Collected here are 12 single layers together with their ionisation energy and effective hole mass, as calculated in VASP 6.6.1 with PBE.

| crystal | ionisation energy (eV) | hole mass (mₑ) |
|---|---|---|
| LaBiSe2O | 5.334 | 0.1 |
| ZrSeS | 5.854 | 0.2 |
| ZrSnS4 | 6.583 | 0.3 |
| Sn2Se3S | 6.048 | 0.4 |
| ScSbTe2Se | 5.225 | 0.4 |
| AuI | 5.030 | 0.4 |
| GaBi2SbTe6 | 5.086 | 0.5 |
| AlInCdSe4 | 4.971 | 0.6 |
| CaI2 | 6.739 | 0.6 |
| ReMoS4 | 4.686 | 1.1 |
| ZnCl2 | 7.869 | 1.1 |
| GeO | 5.590 | 1.8 |

At 7.869 eV, the ionisation energy of ZnCl2 is the highest in the table. At the other end stands ReMoS4, whose ionisation energy of 4.686 eV is the lowest. Sorting the crystals by effective hole mass leaves their ionisation energy without any recognisable pattern.